Table of band gap, density, formation energy and volume per atom for crystals that contain magnesium

The table lists the band gap, density, formation energy and volume per atom of 11 crystals that contain magnesium, which we calculate with LDA in CP2K.

\begin{tabular}{lrrrrr}
\hline
crystal & structure & band gap (eV) & density (g/cm³) & formation energy (eV/atom) & volume per atom (Å³) \\
\hline
MgTiO3 & Pnma & 2.451 & 4.150 & -3.189 & 9.616 \\
MgNi3C & Pm-3m & 0.000 & 6.756 & -0.121 & 10.440 \\
MgCuO2 & P-6m2 & 0.000 & 4.683 & -1.720 & 10.625 \\
MgSnO2 & Cm & 2.384 & 4.396 & -1.938 & 16.528 \\
Mg5TeS4 & R-3m & 0.000 & 3.319 & -1.326 & 18.881 \\
Y4Mg2Ni2CuAg & Amm2 & 0.000 & 5.742 & -0.354 & 20.041 \\
Mg2Zn2TeS3 & P3m1 & 0.000 & 3.699 & -0.931 & 22.620 \\
Mg4TeS3 & Amm2 & 1.436 & 2.682 & -1.232 & 24.846 \\
MgSn5Se6 & Cmm2 & 0.000 & 5.855 & -0.330 & 25.802 \\
YMg & CsCl type & 0.000 & 3.623 & -0.103 & 25.943 \\
Mg4Te2SeS & Pm & 1.617 & 3.408 & -1.034 & 28.226 \\
\hline
\end{tabular}

The formation energy is highest for YMg, at -0.103 eV/atom, and lowest for MgTiO3, at -3.189 eV/atom. Sorting the rows by formation energy shows that the band gap mostly drops along the way, so a higher formation energy tends to mean a smaller band gap. The tendency does not hold for Mg4Te2SeS and MgCuO2. Although Mg4Te2SeS has the higher formation energy of the two, -1.034 eV/atom against -1.720 eV/atom, its band gap of 1.617 eV is larger than the 0.000 eV of MgCuO2. The mean formation energy comes to -2.282 eV/atom for the 3 crystals that contain oxygen and to -0.679 eV/atom for the others.